### The minimum direct gap and energy above the bulk of sheets that contain gallium

Here we summarize LDA calculations in SIESTA 5.4.2 of the minimum direct gap and energy above the bulk for 12 sheets that contain gallium.

| crystal | form | minimum direct gap (eV) | energy above the bulk (J/m²) |
|---|---|---|---|
| GaSe | 3 layers | 1.3 | 0.169 |
| Ga2In2SeS3 | single layer | 2.2 | 0.190 |
| GaTe | 3 layers | 1.0 | 0.190 |
| GaInTeSe | 2 layers | 0.9 | 0.191 |
| GaGeTe | 2 layers | 0.6 | 0.199 |
| GaIn3Te2Se2 | single layer | 1.3 | 0.200 |
| Ga2SeS | single layer | 2.5 | 0.214 |
| GaInSe2 | single layer | 1.7 | 0.225 |
| GaIn2Se3 | 2 layers | 1.2 | 0.230 |
| GaInS2 | 2 layers | 1.6 | 0.243 |
| GaIn3S4 | 2 layers | 1.5 | 0.243 |
| Ga3P3H2 | 2 layers | 0.5 | 0.316 |

In this table, Ga2SeS has the largest minimum direct gap, at 2.5 eV, and Ga3P3H2 the smallest, at 0.5 eV. Sorting the crystals by minimum direct gap does not put them in any recognizable order of energy above the bulk. If we split the table, the 4 crystals that contain sulfur come to a mean minimum direct gap of 2.0 eV, compared with 1.1 eV for the remaining ones.